## Densities of states near the Fermi level in a set of crystals that contain tantalum

The table below lists the densities of states near the Fermi level of 9 crystals that contain tantalum, as calculated with LDA (VWN) in FLEUR MaX-R8.1. Before the present calculations, all structures were relaxed with rev-vdW-DF2. The mean atomic mass is included for reference. It is derived from the formula, not from the calculations.

```
crystal	structure	DOS within 0.2 eV of the Fermi level (states/eV per atom)	mean atomic mass (u)
TaReSe2S2	P-6m2	0.74	98
TiTaTe4	P-3m1	0.63	123
TaMoTe2SeS	P3m1	0.59	107
TaPtSe4	P2/m	0.55	115
TiTaSe4	P-3m1	0.48	91
TaMoSeS3	P3m1	0.42	75
TiTaS4	P-3m1	0.38	60
TaSn2S6	P-3m1	0.24	68
TaPtSnS6	P3m1	0.24	76
```

As the density of states near the Fermi level increases, the mean atomic mass mostly increases too. Not every pair follows this pattern. For TaReSe2S2 the density of states near the Fermi level is 0.74 states/eV per atom and for TaPtSe4 it is 0.55 states/eV per atom, so TaReSe2S2 has the higher density of states near the Fermi level, yet the mean atomic mass of TaReSe2S2, 98 u, is lower than the 115 u of TaPtSe4. These calculations do not determine whether every crystal listed can be made. Several exist only on paper.